### Table of formation energy, volume per atom and density of states near the Fermi level for crystals that contain gallium

GPAW 26.7.0 calculations with PBEsol supplied the formation energy, volume per atom and density of states near the Fermi level of the 10 crystals that contain gallium tabulated below.

```
crystal            formation energy (eV/atom)  volume per atom (Å³)  DOS within 0.2 eV of the Fermi level (states/eV per atom)
GaIn2Sb3 (P3m1)                       −0.0862                  32.4                                                        0.0
GaSb2As3 (P3m1)                        0.0950                  28.9                                                        0.2
Ga6CuIr (P-6m2)                       −0.1094                  16.1                                                        0.4
GaIn2 (I4/mmm)                         0.0165                  22.8                                                        0.4
AlGa4 (P4/nbm)                         0.0421                  18.6                                                        0.4
GaPb (C2/m)                            0.0401                  24.0                                                        0.4
ScGa2Ru (Heusler)                     −0.5656                  15.1                                                        0.4
Hf2Ga6C (Fm-3m)                        0.1756                  16.1                                                        0.6
ScTaGa2 (Pmm2)                        −0.2329                  17.8                                                        0.7
GaAuRu2 (P4/mmm)                       0.1250                  14.4                                                        1.2
```

A larger volume per atom goes, on the whole, with a lower density of states near the Fermi level. Against the trend, ScTaGa2 combines a larger volume per atom than ScGa2Ru (17.8 Å³ versus 15.1 Å³) with a higher density of states near the Fermi level (0.7 states/eV per atom versus 0.4 states/eV per atom). In this set the density of states near the Fermi level is highest for GaAuRu2 (1.2 states/eV per atom) and lowest for GaIn2Sb3 (0.0 states/eV per atom).